Computed change in volume per atom and maximum gap near the Fermi level across point defects in crystals that contain oxygen

Listed below are the change in volume per atom and maximum gap near the Fermi level of 6 point defects in crystals that contain oxygen. The numbers come from calculations with r2SCAN as the method and VASP 6.6.1 as the code.

\begin{tabular}{lrrrr}
\hline
crystal & crystal structure & defect & change in volume (\%) & max. gap near the Fermi level (eV) \\
\hline
BaSrTi2O6 & Amm2 & Ta-doped, cell of 30 atoms & 1.0 & 2.43 \\
ScNbO4 & P2/c & La-doped, cell of 24 atoms & 4.2 & 3.94 \\
Sr2ZrTiO6 & I4/m & Cl-doped, cell of 30 atoms & 4.0 & 3.15 \\
BaZrO3 & I4/mcm & 16.7\% N & 2.0 & 1.96 \\
Zr2HfTiO8 & C222 & 4.17\% N & 0.5 & 1.59 \\
GaAgO2 & R-3m & 7.69\% Hg & 0.8 & 0.80 \\
\hline
\end{tabular}

The change in volume per atom and the maximum gap near the Fermi level move mostly in the same direction: a larger change in volume per atom usually goes with a larger maximum gap near the Fermi level. The change in volume per atom of BaZrO3 with 16.7% N is larger than that of Ta-doped BaSrTi2O6, 2.0 % compared with 1.0 %, and still its maximum gap near the Fermi level is smaller: 1.96 eV for BaZrO3 with 16.7% N, 2.43 eV for Ta-doped BaSrTi2O6. The maximum gap near the Fermi level spans from 0.80 eV for GaAgO2 with 7.69% Hg to 3.94 eV for La-doped ScNbO4.